**Crystals of space group Pmc2_1 that contain germanium compared by volume per atom, lattice parameter c and formation energy**

Calculations with PBEsol, run in Quantum ESPRESSO, provide the volume per atom, lattice parameter c and formation energy of the 10 crystals of space group Pmc2_1 that contain germanium in the table below.

```
crystal,volume per atom (Å³),c (Å),formation energy (eV/atom)
Ni2SiGe,12.46,5.231,-0.452
NiPdGe2,14.44,5.567,-0.428
PtRuSiGe,14.59,5.699,-0.565
NiPtGe2,14.59,5.503,-0.438
ZnGeO2,14.97,5.056,-1.298
VMoGe4,15.19,6.297,-0.221
PdIrGe2,15.58,5.545,-0.459
TaVGe4,15.78,6.363,-0.208
PdPtGe2,15.97,5.713,-0.515
Y2MgGeSb,23.47,7.406,-0.821
```

In most cases, a crystal with a larger volume per atom also shows a larger lattice parameter c. The tendency does not hold for ZnGeO2 and NiPdGe2. Although ZnGeO2 has a larger volume per atom (14.97 Å³ against 14.44 Å³), its lattice parameter c is smaller than that of NiPdGe2 (5.056 Å against 5.567 Å). The comparison of PdIrGe2 with PtRuSiGe shows the same kind of departure. With 15.58 Å³ against 14.59 Å³, PdIrGe2 has the larger volume per atom, but its lattice parameter c of 5.545 Å is smaller than that of PtRuSiGe, which is 5.699 Å. Although the volume per atom of ZnGeO2 (14.97 Å³) almost equals that of VMoGe4 (15.19 Å³), their lattice parameters c differ clearly: 5.056 Å against 6.297 Å.